Formation energies calculated for crystals that contain copper

For 11 crystals that contain copper, the formation energies were calculated with PBEsol using VASP 6.6.1, and the results are collected in the table. The column for mean atomic mass was filled in from the formulas, not from the calculations.

| crystal | structure | mean atomic mass (u) | formation energy (eV/atom) |
|---|---|---|---|
| In8CuAu | C222 | 117.9 | −0.0531 |
| NbCu2Pt | P4/mmm | 103.8 | −0.0014 |
| TlCuSnN2 | P-4m2 | 82.9 | 0.6302 |
| Cd3Cu5 | Pmm2 | 81.9 | 0.1345 |
| ZrTiCu2 | Amm2 | 66.5 | −0.0567 |
| CoCu4 | I4/m | 62.6 | 0.1318 |
| AlCuTeS | I2_12_12_1 | 62.5 | −0.5006 |
| Zn6CuO7 | R3m | 40.6 | −1.3237 |
| CuGeO3 | R-3 | 36.8 | −1.2126 |
| FeCuF4 | Cmmm | 32.6 | −1.7595 |
| LiCuB2C2 | Imm2 | 19.4 | −0.0814 |

The formation energy ranged from −1.7595 eV/atom for FeCuF4 to 0.6302 eV/atom for TlCuSnN2, so these two crystals had the lowest and the highest formation energy in the set. Across the table, the formation energy was generally higher for crystals whose mean atomic mass was higher. In8CuAu did not follow this tendency. Its mean atomic mass was higher than that of Cd3Cu5 (117.9 u against 81.9 u), yet its formation energy was lower, at −0.0531 eV/atom against 0.1345 eV/atom.